**Computed bulk modulus, electron–phonon coupling constant and product of resistivity and mean free path of crystals that contain antimony**

For 7 crystals that contain antimony, the bulk modulus, electron–phonon coupling constant and product of resistivity and mean free path were calculated with PBEsol in the unnamed plane-wave code. The results are given below.

\begin{tabular}{lrrrr}
\hline
crystal & structure & bulk modulus (GPa) & electron–phonon coupling λ & resistivity × mean free path (×10⁻¹⁶ Ω m²) \\
\hline
InAu2SnSb & P3m1 & 75 & 1.15 & 10.1 \\
CuAgSb2 & P-3m1 & 88 & 0.68 & 9.8 \\
PdSb & NiAs type & 122 & 0.52 & 10.2 \\
NiAuSnSb & P3m1 & 108 & 0.35 & 11.4 \\
Zr2GaSb3 & P-4m2 & 102 & 0.35 & 21.8 \\
Ir2Sb & antifluorite & 220 & 0.19 & 10.5 \\
ScSb & rock salt & 72 & 0.12 & 36.7 \\
\hline
\end{tabular}

The largest and smallest values of bulk modulus are found for Ir2Sb (220 GPa) and ScSb (72 GPa) respectively. In this set, the bulk modulus does not follow the electron–phonon coupling constant in any clear way.